Using UPET, the formation energy, longitudinal speed of sound, Young's modulus and transverse speed of sound of 16 crystals that contain phosphorus were calculated with PET-OMat-S. The results are tabulated below.

```
crystal	structure	formation energy (eV/atom)	longitudinal speed of sound (km/s)	Young's modulus (GPa)	transverse speed of sound (km/s)
In4BiSb2P	Pmm2	-0.07	3.36	48.92	1.8
NaFeP2S7	C2	-0.40	3.44	20.57	1.9
AlTlAsP	Pmn2_1	-0.16	4.10	68.55	2.2
Ga3In3As4P2	Cm	-0.26	4.43	78.92	2.5
Ga2AsP	R-3m	-0.02	4.61	80.07	2.3
GaIn3P4	P-43m	-0.27	4.90	85.43	2.7
Al2Ga2SbAsP2	C2	-0.37	5.43	98.53	3.2
CaHfPN	R3m	-1.31	5.55	168.15	3.2
Al5SbAs3P	Cm	-0.42	5.75	96.57	3.3
OsAsP	P2_12_12	-0.32	5.79	285.45	3.4
Al4As3P	Pm-3m	-0.22	5.83	110.68	3.2
Al6As4PN	Pmm2	-0.53	6.19	105.06	3.5
TaNbP2	Imm2	-0.95	6.31	282.13	3.6
Mn2AsP	P2_1/c	-0.48	6.43	236.51	3.7
Mg2SiGeP4	I-4	-0.38	6.52	84.15	3.5
TaNb3P4	C2	-0.97	6.68	276.76	3.8
```

In general, the transverse speed of sound is lower where the formation energy is higher. Not all crystals follow this pattern. For Al4As3P, the formation energy is −0.22 eV/atom and thus higher than the −0.40 eV/atom of NaFeP2S7, while the transverse speed of sound of Al4As3P (3.2 km/s) is higher than that of NaFeP2S7 (1.9 km/s). A mean formation energy of −0.31 eV/atom is found for the 9 crystals that contain arsenic. For the others, the mean is −0.62 eV/atom. The highest formation energy in the table is found for Ga2AsP (−0.02 eV/atom), the lowest for CaHfPN (−1.31 eV/atom).